## Crystals of the WC type that contain copper and their calculated formation energy and lattice parameter c

Below are the formation energy and lattice parameter c of 10 crystals of the WC type that contain copper. All values were calculated at the MACE-MPA-0 level with MACE.

| crystal | formation energy (eV/atom) | c (Å) |
|---|---|---|
| AlCu | -0.144 | 4.0582 |
| NiCu | 0.027 | 4.1633 |
| CoCu | 0.150 | 4.2266 |
| CuRh | 0.070 | 4.3033 |
| HfCu | 0.157 | 4.3333 |
| CuAu | 0.035 | 4.3657 |
| CuMo | 0.360 | 4.5620 |
| TaCu | 0.284 | 4.5940 |
| TiCu | 0.108 | 4.5965 |
| NbCu | 0.307 | 4.6397 |

Crystals with a higher formation energy tend to have a larger lattice parameter c as well, although the trend is not strict. One departure from the trend: CoCu has a higher formation energy than CuAu (0.150 eV/atom versus 0.035 eV/atom), while its lattice parameter c is smaller (4.2266 Å versus 4.3657 Å). A comparison of HfCu with TiCu also runs against the trend. With 0.157 eV/atom against 0.108 eV/atom, HfCu has the higher formation energy, but its lattice parameter c of 4.3333 Å is smaller than that of TiCu, which is 4.5965 Å.